### Computed band gaps for crystals of three elements

Calculated values, r2SCANh in VASP 6.6.1: band gaps for 14 crystals of three elements, one row per crystal. The crystal structures had been relaxed with HSE06 before these calculations. The mean atomic mass is fixed by the formula, so it is not part of the calculated results.

| crystal | structure | mean atomic mass (u) | band gap (eV) |
|---|---|---|---|
| CdPb4Te5 | C2/m | 158 | 0.9 |
| Ga3Sb2As5 | Imm2 | 83 | 1.2 |
| Ga3In2As5 | Imm2 | 81 | 0.8 |
| AgSbS2 | Pnma | 73 | 2.0 |
| Al2Ga3As5 | Imm2 | 64 | 2.0 |
| GaInP2 | P3m1 | 62 | 1.4 |
| CsNbO3 | P4mm | 55 | 2.9 |
| VAgO3 | R-3 | 41 | 2.6 |
| Si3Sn3N8 | Pm | 39 | 2.9 |
| NaNbO3 | P4mm | 33 | 3.0 |
| VCuO3 | R-3 | 32 | 1.4 |
| CaTiO3 | I4/mcm | 27 | 3.6 |
| TiSiO4 | F-43m | 23 | 5.6 |
| MgBe2P2 | P-3m1 | 21 | 1.5 |

As a rough rule, a higher mean atomic mass comes with a smaller band gap in these crystals. I note CsNbO3 as an exception. Against MgBe2P2, it has the higher mean atomic mass (55 u against 21 u), while its band gap is larger (2.9 eV against 1.5 eV). Taking only the 6 crystals that contain oxygen, I get a mean band gap of 3.2 eV. The others give 1.6 eV.